We report the mean nearest-neighbour distance and surface energy of 8 films that contain tin, calculated at the SevenNet-l3i5 level with SevenNet.

```
crystal         crystal structure    film  mean nearest-neighbour distance (Å)  surface energy (J/m²)
AuSn2Sb2(010)                Aea2  13.1 Å                                 2.80                    0.1
NaSnS2(11-20)                R-3m   3.8 Å                                 2.55                    0.2
CuAuSn8(010)                 C222   6.1 Å                                 2.79                    0.2
BaAg2SnS4(001)               I222   4.2 Å                                 2.52                    0.2
SnS2(110)                   Fd-3m   7.9 Å                                 2.54                    0.3
ThCo2Sn2(100)              P4/nmm   4.4 Å                                 2.50                    0.9
SnSiO4(100)                Pmn2_1   4.4 Å                                 1.74                    1.3
WSnO4(110)                 I4_1md   9.5 Å                                 1.91                    1.3
```

A larger mean nearest-neighbour distance mostly goes with a lower surface energy, though not in every case. This does not hold for SnS2(110) and BaAg2SnS4(001): SnS2(110) has the larger mean nearest-neighbour distance (2.54 Å against 2.52 Å), but its surface energy is higher (0.3 J/m² against 0.2 J/m²).